# Table of density, formation energy and volume per atom for crystals of two elements

Below are 8 crystals of two elements, each with its density, formation energy and volume per atom as calculated with PBE in GPAW 26.7.0.

| crystal | structure | density (g/cm³) | formation energy (eV/atom) | volume per atom (Å³) |
|---|---|---|---|---|
| LaPt5 | P6/mmm | 16.2 | -0.74 | 19.04 |
| NiTe | NiAs type | 8.4 | -0.19 | 18.46 |
| PdTe2 | Pa-3 | 8.1 | -0.29 | 24.77 |
| LiAg2 | P-62m | 7.4 | -0.18 | 16.68 |
| Fe2O3 | R-3c | 6.0 | -1.14 | 8.89 |
| Ti3Mn | Cmmm | 5.4 | -0.01 | 15.35 |
| Ti3Zn | Pmm2 | 5.3 | -0.03 | 16.51 |
| B6P | R-3m | 2.6 | -0.30 | 8.77 |

Crystals with a larger volume per atom mostly have a higher density too. Fe2O3 and Ti3Zn are one counterexample. The volume per atom of Ti3Zn (16.51 Å³) is larger than that of Fe2O3 (8.89 Å³), but the density of Ti3Zn (5.3 g/cm³) is lower than that of Fe2O3 (6.0 g/cm³). For reference: density equals mean atomic mass over volume per atom, and with u and Å³ a factor of 1.6605 converts the result to g/cm³. The volume per atom ranges from 8.77 Å³ for B6P up to 24.77 Å³ for PdTe2.